**Calculated defect formation energy and maximum atomic spin moment of point defects in crystals that contain manganese**

This table lists 13 point defects in crystals that contain manganese together with their defect formation energy and maximum atomic spin moment, each computed with PBEsol as implemented in GPAW 26.7.0.

```
crystal    crystal structure                                       defect  defect formation energy (eV)  max. spin moment of an atom (μB)
MnAu               CsCl type                 Au vacancy, cell of 31 atoms                         1.558                               3.7
Sr2TiMnO6              Fm-3m          Ti-on-Sr antisite, cell of 40 atoms                         2.196                               2.6
CeMn2Ge2              I4/mmm                 Ce vacancy, cell of 24 atoms                         3.995                               2.1
MnGaCo2              Heusler                 Co vacancy, cell of 31 atoms                         1.322                               2.7
MnO2                  rutile                  O vacancy, cell of 23 atoms                         3.053                               2.9
Na4MnSN2              P4/mmm  Na vacancy (10-fold site), cell of 31 atoms                         0.317                               0.1
Mn3Ga                 I4/mmm   Mn vacancy (site 1 of 2), cell of 31 atoms                         1.571                               2.6
MnCr2S4               spinel             S interstitial, cell of 29 atoms                         1.508                               3.8
MnZnTe2                P-4m2          Mn-on-Zn antisite, cell of 32 atoms                         1.006                               4.0
LiMnAs                P4/nmm          Mn-on-Li antisite, cell of 24 atoms                         1.856                               3.5
MnAlCu2              Heusler          Cu-on-Mn antisite, cell of 32 atoms                        -0.065                               3.2
MnNiSb          half-Heusler                 Sb vacancy, cell of 23 atoms                         4.238                               3.6
TaMnAl10                P312   Al vacancy (site 2 of 5), cell of 35 atoms                         1.472                               0.0
```

Across the table, the maximum atomic spin moment spans from 0.0 μB in the Al vacancy in TaMnAl10 up to 4.0 μB in the Mn-on-Zn antisite in MnZnTe2. No clear relationship between the maximum atomic spin moment and the defect formation energy emerges from this table.

The defects considered are neutral, with formation energies referenced to exchange of atoms with the elemental phases.